Below are calculated values of the mean nearest-neighbour distance and formation energy for 9 crystals of two elements, obtained with r2SCAN in VASP 6.6.1.

| crystal | structure | mean nearest-neighbour distance (Å) | formation energy (eV/atom) |
|---|---|---|---|
| KN3 | I4/mcm | 1.736 | 1.2133 |
| SiPb7 | P3m1 | 2.891 | 0.2889 |
| CoW | CsCl type | 2.598 | 0.2677 |
| HfAg3 | P6_3/mmc | 2.923 | 0.1826 |
| SiSn2 | Imm2 | 2.638 | 0.1175 |
| Ge3Sn | P2_1/m | 2.525 | 0.0999 |
| NbW3 | Ama2 | 2.621 | 0.0821 |
| Ag2S | Cmce | 2.578 | -0.0641 |
| Li3Al5 | P2/m | 2.772 | -0.0867 |

HfAg3 stands out with the largest mean nearest-neighbour distance, 2.923 Å, whereas the smallest value, 1.736 Å, is found for KN3. We see no clear connection between the mean nearest-neighbour distance and the formation energy among these crystals.